### Calculated minimum direct gaps for crystals of space group P3m1 that contain oxygen

The table below lists the minimum direct gaps of 7 crystals of space group P3m1 that contain oxygen, calculated with PBE in SIESTA 5.4.2. Mean atomic masses are also listed. They follow from the formula of each crystal rather than from the calculations.

| crystal | mean atomic mass (u) | minimum direct gap (eV) |
|---|---|---|
| Zn3SnO4 | 47.4 | 0.48 |
| MgSnO2 | 43.8 | 1.27 |
| BaSrCaMgSn2O8 | 46.8 | 2.07 |
| BaSrCaMgGe2O8 | 40.2 | 3.61 |
| LaScO3 | 46.4 | 3.64 |
| Y3ScO6 | 40.8 | 4.06 |
| BaSrCaMgSi2O8 | 33.8 | 4.81 |

In general, the mean atomic mass is lower where the minimum direct gap is larger. Against this tendency, BaSrCaMgSn2O8 has a larger minimum direct gap than MgSnO2 (2.07 eV and 1.27 eV) but a higher mean atomic mass (46.8 u and 43.8 u). Taken as a group, the 3 crystals that contain tin have a mean minimum direct gap of 1.27 eV, against 4.03 eV for the rest of the table. Whether all of these crystals can actually be made is not addressed by calculations of this kind. Several exist only on paper.